Results for crystals of space group P-6 that contain phosphorus: formation energy, mean nearest-neighbour distance, density and bulk modulus

The table lists the formation energy, mean nearest-neighbour distance, density and bulk modulus of 12 crystals of space group P-6 that contain phosphorus, calculated with MACE-MPA-0 in MACE 0.3.16. A calculated structure is not proof that a crystal can be made. Several of the crystals here are known only from calculations.

```
crystal      formation energy (eV/atom)  mean nearest-neighbour distance (Å)  density (g/cm³)  bulk modulus (GPa)
Ca3Cu3SbAsP                      -0.630                                 2.75            4.983               61.19
Hf3Sn3P5N3                       -0.311                                 2.22            5.344               65.74
Mn3Co3As2P                       -0.391                                 2.33            7.665              138.01
Ca3Li3SbAsP                      -0.982                                 2.85            3.110               43.53
ScRh6AsP3                        -0.835                                 2.38            8.613              181.31
Mn3Fe3SbP2                       -0.315                                 2.34            7.643              125.82
Ni6As2P                          -0.314                                 2.29            8.068              158.58
Ti2Ru2AsP                        -0.868                                 2.46            7.722              204.68
Zr2Ru2AsP                        -0.976                                 2.57            8.472              220.03
Mn3Co3SbAsP                      -0.290                                 2.34            7.898              132.82
Mn3Cu3SbP2                       -0.075                                 2.43            6.984               68.82
Ni6AsP2                          -0.421                                 2.30            7.810              174.21
```

Across the table the bulk modulus ranges from 43.53 GPa for Ca3Li3SbAsP to 220.03 GPa for Zr2Ru2AsP. Crystals with a higher bulk modulus mostly have a higher density as well. Ti2Ru2AsP goes against this tendency. Its bulk modulus is higher than that of Ni6As2P (204.68 GPa against 158.58 GPa), yet its density is lower (7.722 g/cm³ against 8.068 g/cm³).